For 9 crystals that contain aluminium, density, effective electron mass and formation energy were calculated with r2SCAN in VASP 6.6.1, and the table gives the results.

| crystal | structure | density (g/cm³) | electron mass (mₑ) | formation energy (eV/atom) |
|---|---|---|---|---|
| AlIn2AsP2 | I-4m2 | 4.4 | 0.110 | -0.47 |
| YAlGaN3 | Imm2 | 5.7 | 0.223 | -1.04 |
| Y2ScAl8InN12 | Cm | 4.1 | 0.428 | -1.58 |
| AlInCu2O4 | C2/m | 5.8 | 0.532 | -1.78 |
| AlGaIn2O6 | Cm | 6.0 | 0.250 | -2.18 |
| LaAl2BiO6 | P4/nbm | 7.7 | 0.586 | -2.98 |
| LaLuAl2O6 | P2_1/c | 6.0 | 1.457 | -3.41 |
| La2YAlO6 | P4/mmm | 6.1 | 0.679 | -3.43 |
| LaLu5ScAlO12 | Cm | 8.0 | 0.472 | -3.73 |

LaLu5ScAlO12 has the highest density in the table, 8.0 g/cm³. The lowest belongs to Y2ScAl8InN12, with 4.1 g/cm³. As a rule, though not in every case, the crystals with a higher formation energy have a lower density. AlIn2AsP2 and Y2ScAl8InN12 go against this tendency. The formation energy of AlIn2AsP2 is -0.47 eV/atom and that of Y2ScAl8InN12 is -1.58 eV/atom, but the density of AlIn2AsP2, 4.4 g/cm³, is higher than that of Y2ScAl8InN12, 4.1 g/cm³.